# Calculated density of states near the Fermi level and work function of films with (001) faces

The table below lists the density of states near the Fermi level and work function of 6 films with (001) faces, all of which were calculated with PBE+D3 in GPAW. The geometries were not relaxed as part of these calculations, but had been relaxed beforehand with PBEsol.

| crystal | crystal structure | film | DOS within 0.2 eV of the Fermi level (states/eV per atom) | work function (eV) |
|---|---|---|---|---|
| Au(001) | fcc | 8.2 Å | 0.2 | 4.625 |
| Ag(001) | fcc | 16.2 Å | 0.3 | 4.272 |
| MgAg2(001) | – | 10 Å, Ag at the surface | 0.3 | 4.147 |
| In2Cd(001) | C2/m | 22.8 Å | 0.4 | 3.966 |
| NaTl2Ag(001) | – | 8 Å, Ag at the surface | 0.7 | 3.797 |
| NaTl(001) | – | 8 Å, Na at the surface | 0.7 | 3.001 |

The density of states near the Fermi level and the work function appear to be inversely linked, since a higher density of states near the Fermi level generally comes with a smaller work function in this set. Of all the crystals in the table, Au(001) has the largest work function at 4.625 eV, while NaTl(001) has the smallest work function at 3.001 eV.